**Calculated minimum optical phonon frequency, shear modulus and elastic constant C11 of crystals of space group P3m1**

Minimum optical phonon frequency, shear modulus and elastic constant C11, calculated with PBEsol in the unnamed code, for 13 crystals of space group P3m1. Values are below.

```
crystal      min. optical phonon at Γ (cm⁻¹)  shear modulus (GPa)  C11 (GPa)
AlGaBiAs                                24.9                   25         86
Si2Ge2SnC                               64.6                   58        173
AlGa3In2Sb6                             25.0                   25         83
TiNb2MoN4                              136.1                  216        560
In6SbAs4P                               24.8                   25         88
In6AsPN4                                28.9                   37        148
TaVCN                                  194.1                  196        573
Ge3C                                    64.2                   48        142
Zn2Cd4SeS5                              23.9                   20         92
Al2GaB3Sb6                              30.5                   36        108
AlCuPt2                                 54.1                   77        323
Al6SbAs5                                39.0                   37        124
Ti2AlPt                                 96.0                   63        210
```

The minimum optical phonon frequency of TaVCN is the highest here, 194.1 cm⁻¹. That of Zn2Cd4SeS5 is the lowest, 23.9 cm⁻¹. Sorting by shear modulus roughly sorts by minimum optical phonon frequency too. A higher shear modulus mostly goes with a higher minimum optical phonon frequency. AlCuPt2 and Si2Ge2SnC go against this. Shear modulus: 77 GPa for AlCuPt2, 58 GPa for Si2Ge2SnC. Minimum optical phonon frequency: 54.1 cm⁻¹ for AlCuPt2, 64.6 cm⁻¹ for Si2Ge2SnC. So AlCuPt2 has the higher shear modulus but the lower minimum optical phonon frequency. The 3 crystals that contain nitrogen average 119.7 cm⁻¹ in minimum optical phonon frequency. The others average 44.7 cm⁻¹.